# Crystals of space group R-3m: minimum direct gaps

Here are 11 crystals of space group R-3m with their minimum direct gaps. The values were calculated with PBE, using SIESTA. The mean atomic mass is not a result of the calculations. It follows directly from the formula.

```json
[
  {"crystal": "LiAlO2", "minimum direct gap (eV)": 6.059, "mean atomic mass (u)": 16.5},
  {"crystal": "LiScF4", "minimum direct gap (eV)": 5.850, "mean atomic mass (u)": 21.3},
  {"crystal": "NaScF4", "minimum direct gap (eV)": 6.115, "mean atomic mass (u)": 24.0},
  {"crystal": "SrMgF4", "minimum direct gap (eV)": 6.032, "mean atomic mass (u)": 31.3},
  {"crystal": "Sc2Al2InN5", "minimum direct gap (eV)": 2.371, "mean atomic mass (u)": 32.9},
  {"crystal": "Sc5Ga2N7", "minimum direct gap (eV)": 1.363, "mean atomic mass (u)": 33.0},
  {"crystal": "CsNaCl2", "minimum direct gap (eV)": 4.690, "mean atomic mass (u)": 56.7},
  {"crystal": "TaNbAl2Fe4", "minimum direct gap (eV)": 0.306, "mean atomic mass (u)": 68.9},
  {"crystal": "MgSnSe2", "minimum direct gap (eV)": 0.560, "mean atomic mass (u)": 75.2},
  {"crystal": "BaHgO2", "minimum direct gap (eV)": 2.875, "mean atomic mass (u)": 92.5},
  {"crystal": "LuTlTe2", "minimum direct gap (eV)": 1.577, "mean atomic mass (u)": 158.6}
]
```

There is a tendency for a larger minimum direct gap to go with a lower mean atomic mass. It is a tendency, not a strict rule. An example that does not fit is BaHgO2, whose minimum direct gap of 2.875 eV is larger than the 1.363 eV of Sc5Ga2N7, while its mean atomic mass, at 92.5 u, is higher than the 33.0 u of Sc5Ga2N7. LuTlTe2 and TaNbAl2Fe4 go against the trend as well. The minimum direct gap of LuTlTe2 is larger (1.577 eV compared with 0.306 eV), but its mean atomic mass (158.6 u) is higher than that of TaNbAl2Fe4 (68.9 u). Among the 3 crystals that contain fluorine, the minimum direct gap averages 5.999 eV, while the other crystals average 2.475 eV.